### Table of volume per atom, elastic constant C11, elastic constant C12 and shear modulus for crystals that contain selenium

For 14 crystals that contain selenium, the volume per atom, elastic constant C11, elastic constant C12 and shear modulus were calculated with SevenNet-l3i5 using SevenNet and are given below.

```json
[
  {"crystal": "Sc2GeTe2Se2", "structure": "R-3m", "volume per atom (Å³)": 29.79, "C11 (GPa)": 44, "C12 (GPa)": 18.9, "shear modulus (GPa)": 6.96},
  {"crystal": "Na2OsSe4", "structure": "P-62m", "volume per atom (Å³)": 22.81, "C11 (GPa)": 44, "C12 (GPa)": 28.5, "shear modulus (GPa)": 9.06},
  {"crystal": "AlInCu2Se4", "structure": "P-3m1", "volume per atom (Å³)": 24.78, "C11 (GPa)": 59, "C12 (GPa)": 31.2, "shear modulus (GPa)": 13.04},
  {"crystal": "Cd2HgSeS2", "structure": "P3m1", "volume per atom (Å³)": 27.74, "C11 (GPa)": 74, "C12 (GPa)": 39.7, "shear modulus (GPa)": 14.84},
  {"crystal": "KInSe2", "structure": "R-3m", "volume per atom (Å³)": 28.17, "C11 (GPa)": 57, "C12 (GPa)": 29.6, "shear modulus (GPa)": 15.22},
  {"crystal": "AlCdSbSe", "structure": "R3m", "volume per atom (Å³)": 30.05, "C11 (GPa)": 66, "C12 (GPa)": 33.4, "shear modulus (GPa)": 15.70},
  {"crystal": "KGdSeO", "structure": "R3m", "volume per atom (Å³)": 22.77, "C11 (GPa)": 92, "C12 (GPa)": 41.1, "shear modulus (GPa)": 22.64},
  {"crystal": "Zn7Se5S2", "structure": "R3m", "volume per atom (Å³)": 22.65, "C11 (GPa)": 100, "C12 (GPa)": 46.4, "shear modulus (GPa)": 23.41},
  {"crystal": "Mg2Zn5SeS6", "structure": "R3m", "volume per atom (Å³)": 21.50, "C11 (GPa)": 102, "C12 (GPa)": 45.9, "shear modulus (GPa)": 24.34},
  {"crystal": "CdSe", "structure": "rock salt", "volume per atom (Å³)": 23.76, "C11 (GPa)": 103, "C12 (GPa)": 45.6, "shear modulus (GPa)": 27.13},
  {"crystal": "Cd2SeS", "structure": "P4/mmm", "volume per atom (Å³)": 22.37, "C11 (GPa)": 104, "C12 (GPa)": 49.1, "shear modulus (GPa)": 28.19},
  {"crystal": "LaSe", "structure": "rock salt", "volume per atom (Å³)": 28.44, "C11 (GPa)": 182, "C12 (GPa)": 21.7, "shear modulus (GPa)": 28.52},
  {"crystal": "MgZn3Se4", "structure": "Pm-3m", "volume per atom (Å³)": 19.82, "C11 (GPa)": 105, "C12 (GPa)": 50.2, "shear modulus (GPa)": 31.75},
  {"crystal": "Mg3ZnSe4", "structure": "P4/mmm", "volume per atom (Å³)": 20.56, "C11 (GPa)": 113, "C12 (GPa)": 39.7, "shear modulus (GPa)": 33.30}
]
```

The largest volume per atom in the table is found for AlCdSbSe (30.05 Å³), the smallest for MgZn3Se4 (19.82 Å³). In most cases, the volume per atom is smaller where the elastic constant C12 is higher. The tendency is not followed by Cd2HgSeS2 and Na2OsSe4. Although the elastic constant C12 of Cd2HgSeS2 is higher (39.7 GPa against 28.5 GPa), its volume per atom is larger than that of Na2OsSe4 (27.74 Å³ against 22.81 Å³). For the 3 crystals that contain magnesium, the mean volume per atom amounts to 20.63 Å³. For all others it is 25.76 Å³.